The values of volume per atom, formation energy, minimum direct gap and density shown here for 12 crystals that contain sulfur come from RPBE calculations carried out in SIESTA.

```
crystal	structure	volume per atom (Å³)	formation energy (eV/atom)	minimum direct gap (eV)	density (g/cm³)
Cd3HgSe2S2	P3m1	28.788	-0.61	0.4	5.479
Mg2C2S3O3	C2	19.591	-1.03	2.5	1.838
ZnCd3Se2S2	P3m1	27.113	-0.68	0.9	4.782
Cd3SnSe2S2	P3m1	30.704	-0.57	1.0	4.584
ZnBe2Cd3Se5S	P3m1	24.772	-0.55	0.8	4.735
MgCdSeS	P3m1	27.848	-0.98	1.5	3.693
Al5AgS8	F-43m	19.392	-1.00	1.2	3.054
Mg2HgS3	P6_3mc	25.263	-1.13	1.4	3.784
BeCd3Se2S2	P3m1	25.293	-0.61	1.2	4.664
Zn3Be3Se5S	P3m1	20.319	-0.68	2.1	4.427
HfPbSO2	P4/mmm	18.183	-1.95	1.7	8.214
Mg4Se3S	R3m	27.324	-1.29	2.7	2.782
```

- Broadly speaking, crystals whose formation energy is higher mostly have a smaller minimum direct gap.
- One exception is Zn3Be3Se5S against Mg2HgS3: Zn3Be3Se5S has the higher formation energy (-0.68 eV/atom against -1.13 eV/atom), yet its minimum direct gap is larger, at 2.1 eV compared with 1.4 eV.
- In this set, Cd3HgSe2S2 has the smallest minimum direct gap, at 0.4 eV, and Mg4Se3S the largest minimum direct gap, at 2.7 eV.